We calculated the band gaps of 6 crystals of space group Cm with TPSS, using VASP 6.6.1, and collected the results in the table below. The geometries used here had been relaxed with PBE first. The mean atomic mass is set by the formula alone, not by the calculations.

```
crystal      mean atomic mass (u)  band gap (eV)
AlGa2In2As5                 77.07            0.2
ScAlGa2O6                   30.74            3.1
Si5SnC6                     27.60            1.9
Ta3Si5Ge                    83.99            0.0
AlIn4SbP4                   73.19            0.2
AlGaIn2N4                   47.80            0.7
```

Crystals with a larger band gap tend to have a lower mean atomic mass. Compare ScAlGa2O6 and Si5SnC6. The band gap is 3.1 eV for ScAlGa2O6 and 1.9 eV for Si5SnC6, so ScAlGa2O6 has the larger band gap. Still, its mean atomic mass of 30.74 u is higher than the 27.60 u of Si5SnC6.

ScAlGa2O6 has the largest band gap in the table, at 3.1 eV. Ta3Si5Ge has the smallest band gap, at 0.0 eV. In the table, 3 crystals contain indium. Their mean band gap is 0.4 eV, compared with 1.7 eV for the rest. These calculations do not show whether all of these crystals can be made. Some of them exist only on paper.